Films with (100) faces: computed ionisation energy and band gap

The table lists the ionisation energy and band gap of 13 films with (100) faces, which we calculate with HSE06@PBE in GPAW. A relaxation with PBE precedes these calculations and fixes the structures.

```
crystal         crystal structure    film  ionisation energy (eV)  band gap (eV)
ZnSO4(100)                    I-4  10.0 Å                   9.723           6.16
LiAgF2(100)                Pmn2_1   9.4 Å                   7.524           2.82
Al4GaP5(100)                  I-4   4.4 Å                   6.182           1.32
Al2GaInN4(100)                I-4   4.6 Å                   5.382           1.39
SiGeO4(100)                    C2   4.2 Å                   9.554           6.05
Al2InP3(100)               Cmc2_1   6.0 Å                   6.271           2.04
HfSnO4(100)               P-42_1m   9.7 Å                   9.123           4.00
Al2GaP3(100)                I-4m2   7.8 Å                   6.114           2.14
LiBeAs(100)                P4/nmm   7.5 Å                   4.455           1.94
ZrO2(100)                I4_1/amd   6.0 Å                   7.739           5.53
Al2O3(100)                   C2/m   5.8 Å                   8.366           5.98
GeSnO4(100)                Pmn2_1   7.7 Å                   8.033           1.92
MgZn2SeS2(100)              I-4m2   4.0 Å                   6.693           3.69
```

ZnSO4(100) gives the highest ionisation energy, 9.723 eV. At the other end, LiBeAs(100) gives 4.455 eV. The band gap and the ionisation energy tend to move together: where the band gap is larger, the ionisation energy is usually higher too. A case that does not fit is the comparison of Al2GaP3(100) (band gap 2.14 eV, ionisation energy 6.114 eV) with GeSnO4(100) (band gap 1.92 eV, ionisation energy 8.033 eV), where the larger band gap is accompanied by a lower ionisation energy. A further exception appears for LiBeAs(100) and Al4GaP5(100). Although LiBeAs(100) has the larger band gap, with 1.94 eV against 1.32 eV for Al4GaP5(100), the calculation gives LiBeAs(100) an ionisation energy of 4.455 eV, which is lower than the 6.182 eV of Al4GaP5(100). Averaging over the 6 crystals that contain oxygen, we obtain an ionisation energy of 8.756 eV. The remaining crystals average 6.089 eV.